This table collects our PBE results for the minimum direct gap and transverse speed of sound of 7 crystals of space group P-3m1. We run all calculations in GPAW 26.7.0.

```
crystal   minimum direct gap (eV)  transverse speed of sound (km/s)
Cs2SnF6                     5.478                             1.347
Tl2SnF6                     4.381                             1.035
CsInI2                      2.553                             1.041
Mg3As2                      0.867                             2.580
CdPb2Se3                    0.547                             1.587
CaMg2Bi2                    0.509                             2.019
BaCd2As2                    0.164                             2.089
```

Sorting the rows by transverse speed of sound shows that the minimum direct gap mostly drops along the way, so a higher transverse speed of sound tends to mean a smaller minimum direct gap. The tendency does not hold for Mg3As2 and CaMg2Bi2. Although Mg3As2 has the higher transverse speed of sound of the two, 2.580 km/s against 2.019 km/s, its minimum direct gap of 0.867 eV is larger than the 0.509 eV of CaMg2Bi2. Tl2SnF6 gives the lowest transverse speed of sound we find in this table, 1.035 km/s, while Mg3As2 gives the highest transverse speed of sound, 2.580 km/s.